**Computed mean nearest-neighbour distance and band gap: films that contain sulfur**

Using GPAW with PBEsol, we computed mean nearest-neighbour distance and band gap for 8 films that contain sulfur. The values follow.

\begin{tabular}{lrrrr}
\hline
crystal & crystal structure & film & mean nearest-neighbour distance (Å) & band gap (eV) \\
\hline
Zn3BeSeS3(11-20) & P3m1 & 3.7 Å & 2.17 & 3.38 \\
ZnPbS2(010) & Cm & 3.7 Å & 2.36 & 2.54 \\
CsLuS2(11-20) & R-3m & 7.9 Å & 2.78 & 2.38 \\
GeS2(110) & I-42d & 9.8 Å & 2.18 & 1.96 \\
AgBi2S3Br(010) & P2\_1/m & 4.0 Å & 2.49 & 1.41 \\
Pb2SeS(100) & Pmn2\_1 & 6.4 Å & 2.69 & 0.51 \\
V3P2S(10-10) & – & 8 Å, S at the surface & 2.32 & 0.00 \\
NbS2(001) & rutile & 6.6 Å & 2.34 & 0.00 \\
\hline
\end{tabular}

Here the mean nearest-neighbour distance and the band gap are not clearly related. Although ZnPbS2(010) and NbS2(001) nearly match in mean nearest-neighbour distance (2.36 Å against 2.34 Å), their band gaps are clearly apart, 2.54 eV against 0.00 eV.